Crystals of two elements: formation energy and volume per atom

The table below lists formation energy and volume per atom for 8 crystals of two elements. All values were calculated with PET-OMat-S in UPET.

\begin{tabular}{lrrr}
\hline
crystal & structure & formation energy (eV/atom) & volume per atom (Å³) \\
\hline
Mg3As2 & P4\_2/nmc & -0.6069 & 24.3 \\
Ti2In5 & P4/mbm & -0.1537 & 22.1 \\
Fe4Co & R-3m & 0.0914 & 10.4 \\
HfCd3 & I4/mmm & 0.1264 & 21.4 \\
Si9Sn & Cm & 0.0521 & 21.7 \\
CdSb & wurtzite & 0.1545 & 33.7 \\
Cr5Te8 & P-3m1 & -0.2097 & 25.2 \\
CrPd3 & R-3m & 0.0304 & 14.6 \\
\hline
\end{tabular}

I see no clear relation between formation energy and volume per atom in this table. CdSb has the largest volume per atom in the table, at 33.7 Å³. Fe4Co has the smallest, at 10.4 Å³.